Each of the 9 crystals of space group I-4 that contain oxygen in this table has its lattice parameter a and Poisson's ratio from a MACE-MPA-0+D3(BJ) calculation run in MACE.

```
crystal,a (Å),Poisson's ratio
Al4AsP3O16,7.086,0.11
KLaAu4O8,6.236,0.33
SiGeO4,4.975,0.16
CsLaAu4O8,6.413,0.35
ZrHfTiGeO8,4.942,0.34
ZrHfGe2O8,4.902,0.31
SnCO4,4.917,0.34
NaLaAu4O8,6.125,0.31
BaSrZrTiO6,5.751,0.28
```

Al4AsP3O16 has the lowest Poisson's ratio in the set, 0.11, while that of CsLaAu4O8 is the highest, at 0.35. As far as this table goes, Poisson's ratio and lattice parameter a appear unrelated. Among the 3 crystals that contain lanthanum, the mean Poisson's ratio is 0.33, compared with 0.26 among the others.